For 8 point defects in crystals that contain chromium, maximum shift of a host atom, outward shift of the neighbours and defect formation energy were computed at the rev-vdW-DF2 level using VASP and are summarized in the table.

```
crystal,crystal structure,defect,max. shift of a host atom (Å),mean outward shift of neighbours (Å),defect formation energy (eV)
CrBrO,Pmmn,"Cr vacancy, cell of 23 atoms",0.273,0.21,2.752
CrSe2,P6_3/mmc,"Cr vacancy, +1% biaxial strain in the (0001) plane, cell of 23 atoms",0.073,0.05,2.156
CrGeTe3,R-3,"Cr vacancy, cell of 29 atoms",0.110,0.08,1.781
CrTe2,P-3m1,"Te vacancy, cell of 26 atoms",0.178,0.18,1.733
TaCrS4,P-6m2,"Cr-on-Ta antisite, cell of 24 atoms",0.093,-0.09,0.932
CrCl3,P3_212,"Cr vacancy (site 2 of 2), cell of 23 atoms",0.171,0.08,0.647
CrMoSe2S2,P3m1,"Se-on-S antisite (next to 3 Cr), cell of 24 atoms",0.043,0.04,0.401
CrPtSe4,P-3m1,"Pt-on-Cr antisite, cell of 24 atoms",0.026,0.02,0.345
```

- The largest outward shift of the neighbours is found for the Cr vacancy in CrBrO, the smallest outward shift of the neighbours for the Cr-on-Ta antisite in TaCrS4.
- The data show a general trend of outward shift of the neighbours rising with maximum shift of a host atom.
- For the Cr-on-Ta antisite in TaCrS4 and the Se-on-S antisite in CrMoSe2S2 the trend does not hold: the Cr-on-Ta antisite in TaCrS4 has the larger maximum shift of a host atom (0.093 Å, 0.043 Å for the Se-on-S antisite in CrMoSe2S2), and its outward shift of the neighbours of -0.09 Å is smaller than the 0.04 Å of the Se-on-S antisite in CrMoSe2S2.

All defects are neutral, and their energies refer to exchange of atoms with the pure elements.